Table of minimum direct gaps for crystals that contain fluorine

The 9 crystals that contain fluorine in the table come with their minimum direct gaps. These are HSE06 results from VASP. All calculations start from structures relaxed with PBEsol. Mean atomic masses were not calculated. They were taken from the formulas.

```
crystal            minimum direct gap (eV)  mean atomic mass (u)
Cs2IF (P4/mbm)                         4.3                 102.9
NbSe2F (Amm2)                          0.2                  67.5
TlHClF (Ima2)                          3.7                  65.0
SrBrF (P6_3/mmc)                       6.3                  62.2
BaCdF4 (R-3m)                          6.5                  54.3
Cs2AlAgF6 (Fm-3m)                      5.6                  51.5
ScF3 (P-3m1)                           8.3                  25.5
MgF2 (Pa-3)                            9.3                  20.8
KBe2BO3F2 (R-3c)                       8.1                  17.1
```

The largest minimum direct gap in the table belongs to MgF2, at 9.3 eV. The smallest belongs to NbSe2F, at 0.2 eV. A larger minimum direct gap mostly goes with a lower mean atomic mass here. Compare Cs2IF (minimum direct gap 4.3 eV, mean atomic mass 102.9 u) with NbSe2F (minimum direct gap 0.2 eV, mean atomic mass 67.5 u). Here the crystal with the larger minimum direct gap has the higher mean atomic mass.